## Mean nearest-neighbour distance and density across crystals that contain hydrogen

Here are 17 crystals that contain hydrogen. We calculated their mean nearest-neighbour distance and density with CHGNet 0.3.0+D3(BJ), using the chgnet package. One column doesn't come from the calculations: the mean atomic mass. You get that from the formula. Calculations like these do not show if all these crystals can be made. Some of them exist only on paper.

```
crystal,structure,mean nearest-neighbour distance (Å),density (g/cm³),mean atomic mass (u)
H4NF,P6_3mc,1.15,1.026,6.17
NaBH4,F-43m,1.43,1.184,6.31
NaBH4,P4_2/nmc,1.42,1.238,6.31
H4CN2O,P-42_1m,1.08,1.408,7.51
H4CN2O,Pnma,1.09,1.570,7.51
H2O,I4_1/amd,0.99,1.590,6.00
ZnH6C2,P2_1/c,1.19,1.984,10.61
CuH4C5SN3,P2_1,1.23,2.268,14.41
ScH4NF4,I4/mcm,1.52,2.284,13.90
CaH2O2,P-3m1,1.25,2.330,14.82
Mg2H2O3,P-3m1,1.45,2.818,14.09
HC5SIO,P2_1/c,1.40,2.838,26.22
ScHO2,Cmc2_1,1.54,3.090,19.49
Cs4HBr2F,Cmmm,3.13,4.062,88.93
BaH2,Pnma,2.62,4.330,46.45
BaAlGeH,P3m1,2.12,4.750,59.49
AuHO,Aem2,1.36,9.603,71.33
```

Put the mean atomic mass next to the mean nearest-neighbour distance. Mostly, when one goes up, so does the other. Here's an exception. The mean atomic mass of CuH4C5SN3, 14.41 u, is higher than the 6.31 u of NaBH4 (F-43m). Even so, the mean nearest-neighbour distance of CuH4C5SN3 is smaller: 1.23 Å, where NaBH4 (F-43m) has 1.43 Å. The mean nearest-neighbour distance runs from 0.99 Å for H2O up to 3.13 Å for Cs4HBr2F.